### Crystals that contain nitrogen: band gaps

For 8 crystals that contain nitrogen, the table gives the band gaps as calculated with r2SCAN in GPAW 26.7.0. Unlike the other columns, the mean atomic mass is not calculated but taken from the formula.

| crystal | structure | mean atomic mass (u) | band gap (eV) |
|---|---|---|---|
| Si5Ge7N16 | P1 | 31 | 3.9 |
| Al3InN4 | Cm | 31 | 2.8 |
| Zn2Ge2N3Cl3 | R3 | 42 | 1.6 |
| InBN2 | Cm | 38 | 0.3 |
| Ta3Nb3V2N8 | P3m1 | 65 | 0.0 |
| Ta2NbN3 | P-62m | 83 | 0.0 |
| ZrHf3Nb2N6 | P-3m1 | 75 | 0.0 |
| ZrHfNb2N4 | Pmm2 | 64 | 0.0 |

A higher mean atomic mass mostly goes with a smaller band gap in this table. Against this tendency, Zn2Ge2N3Cl3 has a higher mean atomic mass than InBN2 (42 u against 38 u) and still a larger band gap (1.6 eV against 0.3 eV). For the 4 crystals that contain niobium, the band gap averages 0.0 eV. The other crystals average 2.1 eV.

Not all of these crystals are necessarily possible to make, and some exist only on paper. Calculations like these cannot settle that question.